**Results for crystals of the Cu3Au type: volume per atom, density, Debye temperature and elastic constant C11**

Using SIESTA with revPBE, we computed the volume per atom, density, Debye temperature and elastic constant C11 of 6 crystals of the Cu3Au type. The table gives the values.

\begin{tabular}{lrrrr}
\hline
crystal & volume per atom (Å³) & density (g/cm³) & elastic Debye temperature (K) & C11 (GPa) \\
\hline
NbRh3 & 15.0 & 11.2 & 480.32 & 387.1 \\
NbIr3 & 15.2 & 18.3 & 438.28 & 506.2 \\
FePd3 & 15.0 & 10.4 & 344.71 & 218.3 \\
MnPt3 & 15.4 & 17.2 & 288.76 & 268.0 \\
Pd3Pt & 15.5 & 13.8 & 257.35 & 216.3 \\
InPt3 & 17.0 & 17.1 & 248.33 & 240.2 \\
\hline
\end{tabular}

At the top of the range for Debye temperature was NbRh3 with 480.32 K. At the bottom was InPt3 with 248.33 K. As a tendency, a higher Debye temperature went with a smaller volume per atom in this table. The trend did not hold for NbIr3 and FePd3: NbIr3 had the higher Debye temperature (438.28 K, against 344.71 K for FePd3), but its volume per atom, 15.2 Å³, was larger than that of FePd3, 15.0 Å³. Averaged over the 3 crystals that contain platinum, the Debye temperature was 264.81 K. For the remaining crystals the mean was 421.10 K.